## Table of formation energy and volume per atom for crystals of space group P321

For this table I ran UPET 0.3.1 with PET-OMat-S on 9 crystals of space group P321 and took their formation energy and volume per atom from the output. I added the mean atomic mass for comparison, but it comes straight from the formula rather than from the calculations.

| crystal | formation energy (eV/atom) | mean atomic mass (u) | volume per atom (Å³) |
|---|---|---|---|
| Si3SnC2 | 0.322 | 38 | 14.823 |
| Ta5NbCo2S12 | −0.997 | 75 | 16.918 |
| Ta3Nb3Co2S12 | −1.004 | 66 | 16.992 |
| LiAg2H6 | 0.265 | 25 | 9.178 |
| LiIn2H6 | 0.171 | 27 | 11.992 |
| LiAu2H6 | 0.096 | 45 | 9.428 |
| Al10WMo | −0.193 | 46 | 15.386 |
| Fe4Co3Ni3Pd2 | 0.029 | 66 | 11.390 |
| LiCu2H6 | 0.173 | 16 | 7.090 |

- There is a loose tendency for crystals with a higher mean atomic mass to have a larger volume per atom too.
- One case that goes against this is LiAu2H6 and LiIn2H6: LiAu2H6 has the higher mean atomic mass of the two (45 u against 27 u), yet its volume per atom of 9.428 Å³ is smaller than the 11.992 Å³ of LiIn2H6.
- The spread in volume per atom is set by Ta3Nb3Co2S12, at 16.992 Å³, and LiCu2H6, at 7.090 Å³.
- For the series LiCu2H6 7.090 Å³, LiAg2H6 9.178 Å³, LiAu2H6 9.428 Å³, the volume per atom increases at each step down the group.